The defect formation energy, outward shift of the neighbours, maximum gap near the Fermi level and maximum shift of a host atom of point defects in crystals that contain tin, as calculated

Below, the defect formation energy, outward shift of the neighbours, maximum gap near the Fermi level and maximum shift of a host atom are listed for 9 point defects in crystals that contain tin. These values were obtained from calculations with PBEsol in VASP 6.6.1.

```json
[
  {"crystal": "Si3Sn", "crystal structure": "Cmcm", "defect": "Si-on-Sn antisite, cell of 32 atoms", "defect formation energy (eV)": 0.3, "mean outward shift of neighbours (Å)": -0.16, "max. gap near the Fermi level (eV)": 0.21, "max. shift of a host atom (Å)": 0.2},
  {"crystal": "Sn4Se5S3", "crystal structure": "Cm", "defect": "Se-on-Sn antisite (next to 3 S and 3 Se), cell of 24 atoms", "defect formation energy (eV)": 1.7, "mean outward shift of neighbours (Å)": -0.03, "max. gap near the Fermi level (eV)": 0.25, "max. shift of a host atom (Å)": 0.1},
  {"crystal": "Ga4SnSe7", "crystal structure": "Pc", "defect": "Sn-on-Se antisite (site 6 of 7), cell of 24 atoms", "defect formation energy (eV)": 1.9, "mean outward shift of neighbours (Å)": -0.24, "max. gap near the Fermi level (eV)": 0.33, "max. shift of a host atom (Å)": 0.8},
  {"crystal": "Si5SnC6", "crystal structure": "P3m1", "defect": "C-on-Si antisite (site 4 of 5), cell of 48 atoms", "defect formation energy (eV)": 4.3, "mean outward shift of neighbours (Å)": -0.19, "max. gap near the Fermi level (eV)": 0.46, "max. shift of a host atom (Å)": 0.3},
  {"crystal": "Si4SnC5", "crystal structure": "R3m", "defect": "Sn-on-Si antisite (site 3 of 4), cell of 40 atoms", "defect formation energy (eV)": 2.6, "mean outward shift of neighbours (Å)": 0.18, "max. gap near the Fermi level (eV)": 0.77, "max. shift of a host atom (Å)": 0.2},
  {"crystal": "Si3Sn3N8", "crystal structure": "Pm", "defect": "Si-on-Sn antisite (site 2 of 3), cell of 28 atoms", "defect formation energy (eV)": -3.9, "mean outward shift of neighbours (Å)": -0.25, "max. gap near the Fermi level (eV)": 1.63, "max. shift of a host atom (Å)": 0.4},
  {"crystal": "Si3GeSn2N8", "crystal structure": "Pm", "defect": "Ge-on-Si antisite (site 3 of 3), cell of 28 atoms", "defect formation energy (eV)": 2.2, "mean outward shift of neighbours (Å)": 0.08, "max. gap near the Fermi level (eV)": 1.90, "max. shift of a host atom (Å)": 0.1},
  {"crystal": "Si3SnO8", "crystal structure": "C2", "defect": "Si vacancy (site 1 of 2), cell of 23 atoms", "defect formation energy (eV)": 16.0, "mean outward shift of neighbours (Å)": -0.22, "max. gap near the Fermi level (eV)": 2.10, "max. shift of a host atom (Å)": 0.6},
  {"crystal": "Mg2GeSnO6", "crystal structure": "R3", "defect": "Sn-on-Ge antisite, cell of 40 atoms", "defect formation energy (eV)": 0.5, "mean outward shift of neighbours (Å)": 0.12, "max. gap near the Fermi level (eV)": 3.15, "max. shift of a host atom (Å)": 0.2}
]
```

Where the outward shift of the neighbours is larger, the maximum shift of a host atom is mostly smaller. Against this tendency, the Sn-on-Si antisite in Si4SnC5 has a larger outward shift of the neighbours than the Se-on-Sn antisite in Sn4Se5S3 (0.18 Å against −0.03 Å) and still a larger maximum shift of a host atom (0.2 Å against 0.1 Å).

Only neutral defects were considered, and their energies were obtained for atoms exchanged with the pure elements.